This table covers 9 tin-doped crystals. For each one it gives the distance to the site's neighbours and gap between filled and empty levels. We calculated these with PBEsol, using the unnamed code.

```json
[
  {"crystal": "Sc2Ge2Te4Se", "crystal structure": "Cm", "defect": "Sn-doped, cell of 36 atoms", "mean distance to neighbours (Å)": 3.036, "gap between filled and empty levels (eV)": 0.000},
  {"crystal": "ZnSb", "crystal structure": "Pbca", "defect": "Sn-doped, cell of 32 atoms", "mean distance to neighbours (Å)": 2.709, "gap between filled and empty levels (eV)": 0.000},
  {"crystal": "AlGaInP3", "crystal structure": "C2", "defect": "Sn-doped, cell of 36 atoms", "mean distance to neighbours (Å)": 2.538, "gap between filled and empty levels (eV)": 0.000},
  {"crystal": "AlGa2InSb4", "crystal structure": "Pmm2", "defect": "Sn-doped, −1.6% biaxial strain in the (001) plane, cell of 32 atoms", "mean distance to neighbours (Å)": 2.835, "gap between filled and empty levels (eV)": 0.000},
  {"crystal": "Ga2SeS2", "crystal structure": "I4_1md", "defect": "Sn-doped, cell of 30 atoms", "mean distance to neighbours (Å)": 2.621, "gap between filled and empty levels (eV)": 0.145},
  {"crystal": "PtN2", "crystal structure": "Pa-3", "defect": "Sn-doped, cell of 24 atoms", "mean distance to neighbours (Å)": 2.157, "gap between filled and empty levels (eV)": 1.294},
  {"crystal": "BeAg2SiS4", "crystal structure": "I-4", "defect": "Sn-doped, cell of 40 atoms", "mean distance to neighbours (Å)": 2.412, "gap between filled and empty levels (eV)": 1.673},
  {"crystal": "GeS2", "crystal structure": "Fdd2", "defect": "Sn-doped, cell of 36 atoms", "mean distance to neighbours (Å)": 2.418, "gap between filled and empty levels (eV)": 2.334},
  {"crystal": "Si3N4", "crystal structure": "P31c", "defect": "Sn-doped, cell of 28 atoms", "mean distance to neighbours (Å)": 1.981, "gap between filled and empty levels (eV)": 3.695}
]
```

There is a trend in the table. Crystals with a larger distance to the site's neighbours tend to have a smaller gap between filled and empty levels. The trend does not hold for Sn-doped GeS2 and Sn-doped PtN2. Sn-doped GeS2 has a distance to the site's neighbours of 2.418 Å and Sn-doped PtN2 one of 2.157 Å. Still, the gap between filled and empty levels of Sn-doped GeS2 is larger: 2.334 eV against 1.294 eV.